Consider the following 8 crystals of space group Imm2 that contain tellurium. Their band gaps were calculated using the unnamed code at the PBE level, and the results are given in the table. The mean atomic mass column is obtained from the formula alone, not from the computed results.

| crystal | band gap (eV) | mean atomic mass (u) |
|---|---|---|
| HgTe | 0.02 | 164.09 |
| CdTe | 0.52 | 120.00 |
| BeTe | 1.94 | 68.31 |
| TiTe2 | 0.00 | 101.02 |
| In2Te3 | 0.13 | 122.49 |
| Be3Te2Se | 1.95 | 60.20 |
| Zn5Ag2SiTe8 | 0.04 | 99.47 |
| Be3Te2S | 1.72 | 52.38 |

No crystal in the table exceeds the band gap of Be3Te2Se, which is 1.95 eV, and none falls below that of TiTe2, which is 0.00 eV. The mean atomic mass and the band gap broadly move in opposite directions: the crystals with a higher mean atomic mass are, for the most part, those with a smaller band gap. This does not hold for every pair. Although the mean atomic mass of CdTe (120.00 u) is higher than that of Zn5Ag2SiTe8 (99.47 u), the band gap of CdTe is larger: 0.52 eV against 0.04 eV.